Crystals of space group P3m1: calculated elastic constant C11 and lattice parameter a

This table gives the elastic constant C11 and lattice parameter a of 10 crystals of space group P3m1. Every value was computed with r2SCAN+D3(BJ)-ATM using the unnamed code.

```
crystal      C11 (GPa)  a (Å)
Ga2SbAs          118.0  4.162
In4TeSeS2         70.2  4.029
Ga3InTe2Se2       77.9  3.981
In2SeS            74.8  3.951
Ga3InTeSe3        85.2  3.907
SnSeS            120.8  3.745
ScInN2           234.2  3.540
InBPN            259.4  3.348
GaBPN            373.1  3.180
AlBPN            395.5  3.152
```

As a rule, though not always, the entries with a higher elastic constant C11 show a smaller lattice parameter a. For Ga2SbAs (elastic constant C11 118.0 GPa, lattice parameter a 4.162 Å) and In2SeS (elastic constant C11 74.8 GPa, lattice parameter a 3.951 Å), the tendency fails: the higher elastic constant C11 belongs to Ga2SbAs, yet its lattice parameter a is larger. Splitting the table, the 3 crystals that contain boron average 342.7 GPa in elastic constant C11, while the others average 111.6 GPa.